The following table gives the calculated substitution energy and change in volume per atom of 12 indium-doped crystals. The calculations were carried out with PBEsol in the unnamed code.

```
crystal	crystal structure	defect	substitution energy (eV)	change in volume (%)
Al	hcp	In-doped, cell of 48 atoms	0.690	1.306
MgSiO3	Cmcm	In-doped, cell of 60 atoms	6.536	3.483
ZnS	P6_3mc	In-doped, cell of 32 atoms	1.978	2.887
Li7Sn2	Cmmm	In-doped, cell of 36 atoms	0.901	0.433
HfNi2Si2	I4/mmm	In-doped, cell of 25 atoms	2.629	3.253
CaCu2O3	Pmmn	In-doped, cell of 48 atoms	3.214	-0.933
Mg3Zn2O5	I4/mmm	In-doped, cell of 50 atoms	4.541	2.720
Zr3GeO8	Cmmm	In-doped, cell of 48 atoms	6.893	0.345
CaNiGe	P4/nmm	In-doped, cell of 24 atoms	0.830	2.546
CaSO4	Cmcm	In-doped, cell of 48 atoms	6.175	0.982
Sc4GaPt3	R-3m	In-doped, cell of 32 atoms	0.482	1.041
TaC	rock salt	In-doped, cell of 54 atoms	5.095	0.680
```

At one end of the range lies In-doped MgSiO3, with a change in volume per atom of 3.483 %, and at the other end lies In-doped CaCu2O3, with a change in volume per atom of -0.933 %. The change in volume per atom and the substitution energy do not appear to be related in any clear way for the crystals listed here. The defects are neutral, and their energies refer to atoms exchanged with the pure elements.